### Table of outward shift of the neighbours and defect formation energy for point defects in crystals that contain silicon

Calculations with PET-MAD-S 1.6 in UPET 0.3.1 gave outward shift of the neighbours and defect formation energy for 17 point defects in crystals that contain silicon, as tabulated below.

```
crystal     crystal structure                                                                               defect  mean outward shift of neighbours (Å)  defect formation energy (eV)
Ta3NbSi4C8               P3m1                                    Nb-on-Si antisite (site 2 of 4), cell of 48 atoms                                  0.15                           0.8
TaSiC2                 P6_3mc                                  C vacancy (next to 1 Si and 3 Ta), cell of 31 atoms                                 -0.12                           1.4
TiTaSi2                 P-6m2                                                         Si vacancy, cell of 35 atoms                                 -0.12                           0.9
Si4SnC5                 I-4m2                                     Si-on-C antisite (site 2 of 3), cell of 50 atoms                                  0.26                           3.7
WMoSi4                     P2                                            W vacancy (site 1 of 3), cell of 35 atoms                                 -0.05                           2.2
Ta2Si                  I4/mcm                                                         Ta vacancy, cell of 23 atoms                                 -0.02                           3.0
ThPt2Si2                 Immm                Pt vacancy, −1.2% biaxial strain in the (100) plane, cell of 24 atoms                                 -0.09                           1.4
Cr3Si                   Pm-3n                                                  Si-on-Cr antisite, cell of 32 atoms                                  0.01                           0.7
TiSi                     Cmmm                                                  Si-on-Ti antisite, cell of 32 atoms                                  0.02                           0.7
Si5Sn                   P-3m1                                           Si vacancy (site 1 of 5), cell of 35 atoms                                 -0.18                           3.9
SiC2                     P3m1  C vacancy (site 1 of 4), −1.2% biaxial strain in the (0001) plane, cell of 23 atoms                                  0.15                           2.2
Ge2SiN4                    Cc                                    Si-on-Ge antisite (site 2 of 2), cell of 28 atoms                                 -0.09                          -2.5
WSiGe                    Amm2                      W-on-Ge antisite (next to 2 Ge, 3 Si and 5 W), cell of 24 atoms                                  0.01                           1.9
SnGeSiC                  P3m1                                                  Ge-on-Sn antisite, cell of 36 atoms                                 -0.13                           0.3
TaSi4C5                  P3m1                                            C vacancy (site 1 of 5), cell of 39 atoms                                 -0.16                           1.2
Si14GeSn                P-42m                                           Si vacancy (site 3 of 5), cell of 31 atoms                                  0.85                           3.2
Si2Pb3C3                    –                                    Pb vacancy (next to 3 C), sheet, cell of 31 atoms                                 -0.03                           0.8
```

At the top of the outward shift of the neighbours range is the Si vacancy in Si14GeSn with 0.85 Å. At the bottom is the Si vacancy in Si5Sn with -0.18 Å. The data show no consistent pattern between defect formation energy and outward shift of the neighbours. Of the crystals, 4 contain tin. Their outward shift of the neighbours averages 0.20 Å, against -0.03 Å for the remainder. Defect energies are given for neutral defects, with atoms exchanged with the pure elements.